# Table of density, formation energy and volume per atom: crystals of space group Pmm2

The table lists the density, formation energy and volume per atom of 14 crystals of space group Pmm2, calculated with r2SCAN in VASP.

| crystal | density (g/cm³) | formation energy (eV/atom) | volume per atom (Å³) |
|---|---|---|---|
| TaWSiGe | 12.171 | -0.0214 | 15.878 |
| GaInSbAs | 5.515 | -0.2822 | 28.695 |
| ZrTi2WSi4 | 6.347 | -0.3532 | 15.800 |
| Cd2Sn2TeSe2S | 6.267 | -0.4460 | 25.831 |
| ZrTi2VSi4 | 4.720 | -0.4591 | 15.402 |
| Al3InAsP3 | 3.389 | -0.6129 | 22.269 |
| Zn2Cd2Te2SeS | 5.397 | -0.6537 | 27.760 |
| Zn3CdTeSe2S | 5.255 | -0.7643 | 24.734 |
| ScCuTeS | 5.126 | -1.1026 | 21.718 |
| SiGe3O8 | 5.782 | -2.1060 | 8.950 |
| NbAlPb2O6 | 8.505 | -2.3992 | 12.306 |
| ZrTiPb2O6 | 7.818 | -2.6629 | 13.796 |
| ZrHfSn2O6 | 7.036 | -2.6828 | 14.234 |
| ZrHfTi2O8 | 6.511 | -3.4897 | 10.488 |

The largest volume per atom belongs to GaInSbAs (28.695 Å³), the smallest to SiGe3O8 (8.950 Å³). In most pairs of crystals, the one with the higher formation energy also has the larger volume per atom. Compare TaWSiGe and Zn2Cd2Te2SeS: the formation energy is -0.0214 eV/atom against -0.6537 eV/atom, so higher for TaWSiGe, but the volume per atom of TaWSiGe, 15.878 Å³, is smaller than the 27.760 Å³ of Zn2Cd2Te2SeS. Averaged over the 5 crystals that contain oxygen, the volume per atom is 11.955 Å³, against 22.010 Å³ for the remainder. Not all of these crystals need be makeable: such calculations do not show this, and some exist only on paper.